## Volume per atom and Poisson's ratio of crystals of two elements

Calculated data: volume per atom and Poisson's ratio of 12 crystals of two elements. Method: rev-vdW-DF2. Program: CP2K 2026.2.

| crystal | structure | volume per atom (Å³) | Poisson's ratio |
|---|---|---|---|
| MoS2 | P6_3/mmc | 18.006 | 0.2217 |
| ScB2 | P6/mmm | 9.936 | 0.1189 |
| WO3 | ReO3 type | 13.727 | 0.2690 |
| InN | NiAs type | 13.512 | 0.3982 |
| CsSr4 | R-3m | 60.217 | 0.2568 |
| TaW | Cmmm | 16.775 | 0.3541 |
| NbP | I4_1md | 15.979 | 0.2573 |
| NbP | P6_3/mmc | 19.364 | 0.3758 |
| SiO2 | P6_222 | 13.809 | 0.3334 |
| BaSe3 | Cmcm | 33.972 | 0.3299 |
| PtAs2 | Pa-3 | 18.623 | 0.2449 |
| LuZn | CsCl type | 20.754 | 0.2686 |

- Volume per atom ranges from 9.936 Å³ for ScB2 to 60.217 Å³ for CsSr4.
- No clear trend connects Poisson's ratio with volume per atom for these crystals.
- CsSr4 and NbP (I4_1md) have nearly the same Poisson's ratio, 0.2568 and 0.2573. Their volume per atom differs clearly: 60.217 Å³ for CsSr4, 15.979 Å³ for NbP (I4_1md).